For this report, 14 crystals of space group R-3m were studied. Their minimum direct gap, volume per atom and density, as calculated with PBE in GPAW 26.7.0, are shown in the table. The mean atomic mass is included for comparison. It is found from the formula rather than from the calculations.

| crystal | mean atomic mass (u) | minimum direct gap (eV) | volume per atom (Å³) | density (g/cm³) |
|---|---|---|---|---|
| MgGeN2 | 31.24 | 2.7 | 9.705 | 5.34 |
| Zr3Si3N8 | 33.57 | 1.6 | 11.069 | 5.04 |
| MgZrN2 | 35.89 | 2.1 | 11.559 | 5.16 |
| NaSbF4 | 36.79 | 3.6 | 14.757 | 4.14 |
| MgSnN2 | 42.76 | 1.9 | 11.495 | 6.18 |
| ScAgO2 | 46.21 | 2.9 | 14.092 | 5.44 |
| BaCaCl2F2 | 47.72 | 3.3 | 24.843 | 3.19 |
| Rb4PdPtF12 | 48.41 | 1.6 | 18.959 | 4.24 |
| GaP | 50.35 | 1.1 | 21.414 | 3.90 |
| BaC2 | 53.78 | 2.2 | 19.555 | 4.57 |
| KInS2 | 54.51 | 2.0 | 24.541 | 3.69 |
| NaTaN2 | 57.99 | 1.9 | 12.153 | 7.92 |
| NaTlO2 | 64.84 | 0.7 | 14.007 | 7.69 |
| SrMgI4 | 103.25 | 2.2 | 40.108 | 4.28 |

Of the crystals in the table, NaTaN2 has the highest density, at 7.92 g/cm³, and BaCaCl2F2 has the lowest density, at 3.19 g/cm³. Crystals with a higher density mostly have a smaller volume per atom, although this is a tendency and not a strict rule. NaTaN2 departs from this tendency: its density is higher than that of MgGeN2 (7.92 g/cm³ against 5.34 g/cm³), yet its volume per atom is larger (12.153 Å³ against 9.705 Å³). For NaTaN2 the average atomic mass is 57.99 u, compared with 31.24 u for MgGeN2. Because density equals the mean atomic mass divided by the volume per atom, this higher mass is why NaTaN2 is the denser crystal despite its larger volume per atom. For the crystals that contain sodium, 3 in total, the mean density is 6.58 g/cm³. For the rest it is 4.64 g/cm³.